# Exercise: comparing mean nearest-neighbour distance and surface energy across films with (100) faces that contain oxygen

For this exercise, 9 films with (100) faces that contain oxygen were calculated with MACE-MPA-0+D3(BJ) in MACE 0.3.16, and the table gives their mean nearest-neighbour distance and surface energy.

| crystal | crystal structure | film | mean nearest-neighbour distance (Å) | surface energy (J/m²) |
|---|---|---|---|---|
| Ga2O3(100) | C2/m | 18.2 Å | 1.876 | 0.7 |
| TiSiO4(100) | Cmmm | 9.4 Å | 1.783 | 1.2 |
| SnSiO4(100) | P-42_1m | 11.3 Å | 1.774 | 1.2 |
| Al2O3(100) | C2/m | 5.8 Å | 1.796 | 0.9 |
| CsCuO(100) | Cmcm | 11.8 Å | 2.201 | 0.4 |
| TiO2(100) | P4_2/mnm | 9.3 Å | 1.857 | 1.0 |
| SiGeO4(100) | Cmmm | 12.1 Å | 1.782 | 1.5 |
| Sr2MgB2O6(100) | C2/m | 8.0 Å | 1.664 | 1.3 |
| InCu3O2(100) | P2 | 4.5 Å | 1.916 | 0.9 |

In this set, no crystal has a surface energy above that of SiGeO4(100) (1.5 J/m²), and none has one below that of CsCuO(100) (0.4 J/m²). On the whole, the mean nearest-neighbour distance decreases as the surface energy increases. Not every pair follows this. Although TiO2(100) has a higher surface energy than Al2O3(100) (1.0 J/m² against 0.9 J/m²), its mean nearest-neighbour distance is larger (1.857 Å against 1.796 Å). Averaged over the 3 crystals that contain silicon, the surface energy is 1.3 J/m², against 0.9 J/m² for the remaining crystals.